### The volume per atom, density and formation energy of crystals of space group Pmma

For 13 crystals of space group Pmma, the volume per atom, density and formation energy come from calculations with PET-OMAD-S in UPET 0.3.1. The table collects them. The formula alone gives the mean atomic mass. No calculation was needed for it.

```
crystal     volume per atom (Å³)  mean atomic mass (u)  density (g/cm³)  formation energy (eV/atom)
TaMoN2                      10.1                 76.23           12.492                      -0.864
Ti6AlInC2                   14.5                 45.30            5.189                      -0.637
VPt                         13.8                123.01           14.844                      -0.584
Pt2SiGe                     15.1                122.72           13.499                      -0.522
NbRh                        15.4                 97.91           10.565                      -0.407
Li4In2SbAs                  18.5                 56.76            5.095                      -0.364
IrW                         14.7                188.03           21.209                      -0.307
AgHgTeI                     33.9                140.74            6.896                      -0.211
ZrHfV2W2                    16.9                123.21           12.094                      -0.089
ZrHfNb2W2                   18.7                137.20           12.174                      -0.035
WMo3                        15.4                117.92           12.691                      -0.003
ZrTiTa2W2                   17.6                144.78           13.689                       0.171
LiNb                        16.9                 49.92            4.905                       0.517
```

At the top of the range in density is IrW, with 21.209 g/cm³. At the bottom is LiNb, with 4.905 g/cm³. Crystals with a higher density mostly have a higher mean atomic mass as well. WMo3 and AgHgTeI go against this. WMo3 has a higher density (12.691 g/cm³ against 6.896 g/cm³), yet its mean atomic mass is lower (117.92 u against 140.74 u). AgHgTeI has heavier atoms than WMo3, yet a lower density. Its atoms take up more room (33.9 Å³ against 15.4 Å³ per atom). That accounts for the lower density. The 5 crystals that contain tungsten have a mean density of 14.371 g/cm³. The others have a mean of 9.186 g/cm³.

The calculations give no answer on whether all these crystals can be made. Some of them are only hypothetical.